Calculated net spin moments per atom of crystals that contain titanium

Calculated values of the net spin moments per atom are given below for 9 crystals that contain titanium. They were obtained with r2SCAN, using VASP 6.6.1. The geometries had been obtained in advance by relaxation with PBEsol. No calculation enters the mean atomic mass, which is fixed by the formula of each crystal.

```
crystal    structure  net moment per atom (μB)  mean atomic mass (u)
TiAl2GaO6         R3                      0.10                  26.8
TiF2        fluorite                      0.67                  28.6
TiV3O6            R3                      0.15                  29.7
Ti2MnCoO6         R3                      0.60                  30.6
ZrTi2NbO8      P-4m2                      0.08                  34.0
Ti4Cr2CN       P-3m1                      0.56                  40.2
HfTiNbVO8         Pm                      0.17                  41.5
RbTiSeO         Pmm2                      0.25                  57.1
Hf2TiWO8          Pm                      0.12                  59.7
```

Of all entries, the net spin moment per atom of TiF2 is the largest, with 0.67 μB. The net spin moment per atom of ZrTi2NbO8 is the smallest, with 0.08 μB. Within this set of crystals, the net spin moment per atom shows no evident dependence on the mean atomic mass.